Calculations with PET-OMat-S+D3(BJ) in UPET 0.3.1 provide the lattice parameter c, minimum optical phonon frequency, lattice parameter b and Poisson's ratio of 9 crystals of space group P2 that contain chlorine, which are set out in the table below.

```
crystal	c (Å)	min. optical phonon at Γ (cm⁻¹)	b (Å)	Poisson's ratio
TaAlCl8	6.067	50.5	8.1851	0.260
TaGaCl8	6.062	48.7	8.1751	0.254
TaInCl8	6.096	44.0	7.8121	0.258
TaBiCl8	6.513	27.3	7.5976	0.300
ZrHfCl8	6.323	41.1	7.4104	0.273
HfSnCl8	6.322	39.6	7.4046	0.268
HfTiCl8	6.203	43.5	7.3258	0.283
ScTaCl8	6.224	44.3	7.2868	0.278
HfVCl8	6.201	41.4	7.2392	0.304
```

Of all the crystals listed, HfVCl8 shows the highest Poisson's ratio (0.304), while the lowest Poisson's ratio belongs to TaGaCl8 (0.254). In most cases, a crystal whose Poisson's ratio is higher than that of another has the smaller lattice parameter b of the two, though some pairs depart from this pattern. The comparison between TaBiCl8 and HfSnCl8 does not fit this picture. The Poisson's ratio of TaBiCl8 is 0.300, higher than the 0.268 of HfSnCl8, but the lattice parameter b of TaBiCl8 is larger, at 7.5976 Å compared with 7.4046 Å. No uniform trend in the Poisson's ratio is found along TaAlCl8 0.260, TaGaCl8 0.254, TaInCl8 0.258, even though only one element is exchanged for the next one down its group.